Volume per atom and shear modulus across a set of crystals of space group Pm-3m

In VASP, with r2SCAN, the volume per atom and shear modulus were calculated for 9 crystals of space group Pm-3m, and the table reports the results.

| crystal | volume per atom (Å³) | shear modulus (GPa) |
|---|---|---|
| Sr3SnO | 27.36 | 39.9 |
| Y3AlP4 | 21.82 | 56.6 |
| Sc3InC | 18.84 | 88.6 |
| HfAg3C | 16.23 | 9.1 |
| Ti3SnC | 15.18 | 20.4 |
| GaIn3N4 | 11.99 | 112.2 |
| Hf3MoC4 | 11.83 | 197.7 |
| WO | 11.72 | 115.2 |
| TiAl3N4 | 8.66 | 215.0 |

The shear modulus ranges from 9.1 GPa for HfAg3C to 215.0 GPa for TiAl3N4. In general, a higher shear modulus goes with a smaller volume per atom in this table. Compare Sr3SnO and HfAg3C. Although the shear modulus of Sr3SnO is higher (39.9 GPa against 9.1 GPa), its volume per atom (27.36 Å³) is larger than the 16.23 Å³ of HfAg3C.